Distance to the site's neighbours and change in volume per atom results for point defects in crystals that contain gallium

All values in this table were calculated with MACE-MPA-0, using MACE 0.3.16. It covers the distance to the site's neighbours and change in volume per atom of 7 point defects in crystals that contain gallium.

```
crystal,crystal structure,defect,mean distance to neighbours (Å),change in volume (%)
InGaZnO4,R3m,"Au-doped, cell of 28 atoms",2.2584,2.53
GaInP2,R3m,"25% Pb, +1.5% biaxial strain in the (0001) plane",2.6745,2.34
AlGaCu2O4,P-3m1,"Ge-doped, −1.2% biaxial strain in the (0001) plane, cell of 32 atoms",1.9351,0.95
Li2Ga,Cmcm,"Zn-doped, cell of 36 atoms",2.9006,0.17
GaInAsP,Cm,11.1% Se,2.7052,0.02
AlGaIn2O6,P-6m2,"Si-doped, cell of 40 atoms",1.7828,-0.10
Ga2Pt,antifluorite,"Co-doped, cell of 24 atoms",2.4567,-1.87
```

The distance to the site's neighbours ranged from 1.7828 Å for Si-doped AlGaIn2O6 to 2.9006 Å for Zn-doped Li2Ga. The change in volume per atom did not follow the distance to the site's neighbours in any evident way. Of the entries, 3 contain oxygen. Their mean distance to the site's neighbours was 1.9921 Å, against 2.6843 Å for the others. GaInP2 with 25% Pb (2.6745 Å) and GaInAsP with 11.1% Se (2.7052 Å) were nearly equal in distance to the site's neighbours. The change in volume per atom, however, was 2.34 % for GaInP2 with 25% Pb and 0.02 % for GaInAsP with 11.1% Se.